Exercise: comparing formation energy and band gap across crystals of space group P31m that contain sulfur

The values in the table are not measured but calculated: formation energy and band gap for 7 crystals of space group P31m that contain sulfur, obtained with r2SCAN in GPAW 26.7.0. The mean atomic mass in the table is simply derived from the formula of each crystal.

| crystal | formation energy (eV/atom) | band gap (eV) | mean atomic mass (u) |
|---|---|---|---|
| Mg5Cd6HgTe6S6 | -0.85 | 0.896 | 81 |
| Cd12TeSe2S9 | -0.77 | 0.926 | 80 |
| ZnBe5Cd3Hg3S12 | -0.74 | 1.238 | 60 |
| Zn6Te5S | -0.62 | 1.643 | 89 |
| Cd3Te2S | -0.62 | 0.825 | 104 |
| MgCd6Hg5Te6S6 | -0.50 | 0.000 | 111 |
| Zn3SiGe2C3S3 | -0.14 | 1.797 | 42 |

Looking down the formation energy column, the largest value belongs to Zn3SiGe2C3S3 (-0.14 eV/atom) and the smallest to Mg5Cd6HgTe6S6 (-0.85 eV/atom). Comparing the band gap and the formation energy column, we find no clear trend between them.